# Band gap, density and lattice parameter a for a set of crystals of space group P-4m2

Below are 9 crystals of space group P-4m2 with their band gap, density and lattice parameter a. The values come from PBE+D3 calculations run in GPAW. The mean atomic mass is not a calculated result. It follows from the chemical formula.

| crystal | mean atomic mass (u) | band gap (eV) | density (g/cm³) | a (Å) |
|---|---|---|---|---|
| Mg2SeS | 40 | 2.884 | 2.7 | 4.092 |
| GaAlP2 | 40 | 1.627 | 3.2 | 3.890 |
| AlGa2InP4 | 51 | 1.366 | 3.8 | 3.959 |
| GaAlAs2 | 62 | 0.975 | 4.4 | 4.045 |
| Ga2AsP | 61 | 0.899 | 4.6 | 3.973 |
| GaAlSb2 | 85 | 0.450 | 4.8 | 4.371 |
| CdHgBr4 | 105 | 1.804 | 5.2 | 4.150 |
| CdHgI4 | 137 | 1.562 | 5.5 | 4.400 |
| GaInSb2 | 107 | 0.000 | 5.5 | 4.497 |

There is a broad trend in the table. A larger lattice parameter a tends to go with a higher mean atomic mass, though not in every case. Mg2SeS and Ga2AsP go against this. Although Mg2SeS has the larger lattice parameter a of the two (4.092 Å and 3.973 Å), its mean atomic mass of 40 u is lower than the 61 u of Ga2AsP. The lattice parameter a grows steadily along GaAlP2 3.890 Å, GaAlAs2 4.045 Å, GaAlSb2 4.371 Å, where one element moves down its group. With PBE+D3, calculated band gaps tend to come out smaller than measured values.